Density and density of states near the Fermi level of crystals that contain oxygen from calculation

The table below collects the calculated density and density of states near the Fermi level of 10 crystals that contain oxygen, obtained with TM in VASP 6.6.1. Unlike the other columns, the mean atomic mass comes from the formula, not from the calculations.

```json
[
  {"crystal": "IrO2", "structure": "rutile", "density (g/cm³)": 11.50, "mean atomic mass (u)": 74.7, "DOS within 0.2 eV of the Fermi level (states/eV per atom)": 0.499},
  {"crystal": "TaRuPb2O6", "structure": "P4/mmm", "density (g/cm³)": 10.12, "mean atomic mass (u)": 79.2, "DOS within 0.2 eV of the Fermi level (states/eV per atom)": 0.242},
  {"crystal": "VPb2O4", "structure": "I4/mmm", "density (g/cm³)": 9.25, "mean atomic mass (u)": 75.6, "DOS within 0.2 eV of the Fermi level (states/eV per atom)": 0.290},
  {"crystal": "LuWO4", "structure": "Cmmm", "density (g/cm³)": 9.22, "mean atomic mass (u)": 70.5, "DOS within 0.2 eV of the Fermi level (states/eV per atom)": 0.446},
  {"crystal": "SrPt2O6", "structure": "P-31m", "density (g/cm³)": 7.48, "mean atomic mass (u)": 63.8, "DOS within 0.2 eV of the Fermi level (states/eV per atom)": 1.060},
  {"crystal": "LuAl2InO6", "structure": "P4/mmm", "density (g/cm³)": 7.41, "mean atomic mass (u)": 44.0, "DOS within 0.2 eV of the Fermi level (states/eV per atom)": 0.093},
  {"crystal": "LaCuO3", "structure": "cubic perovskite", "density (g/cm³)": 7.30, "mean atomic mass (u)": 50.1, "DOS within 0.2 eV of the Fermi level (states/eV per atom)": 0.227},
  {"crystal": "VCuO2", "structure": "P6_3/mmc", "density (g/cm³)": 5.99, "mean atomic mass (u)": 36.6, "DOS within 0.2 eV of the Fermi level (states/eV per atom)": 0.473},
  {"crystal": "SrPd2O6", "structure": "P-31m", "density (g/cm³)": 5.27, "mean atomic mass (u)": 44.1, "DOS within 0.2 eV of the Fermi level (states/eV per atom)": 1.101},
  {"crystal": "Ca2VO4", "structure": "I4/mmm", "density (g/cm³)": 3.86, "mean atomic mass (u)": 27.9, "DOS within 0.2 eV of the Fermi level (states/eV per atom)": 0.313}
]
```

In this table the density and the density of states near the Fermi level show no clear relation. Although SrPt2O6 and LuAl2InO6 are almost alike in density, at 7.48 g/cm³ and 7.41 g/cm³, their densities of states near the Fermi level of 1.060 states/eV per atom and 0.093 states/eV per atom are clearly apart. The density of states near the Fermi level ranges from 0.093 states/eV per atom for LuAl2InO6 to 1.101 states/eV per atom for SrPd2O6.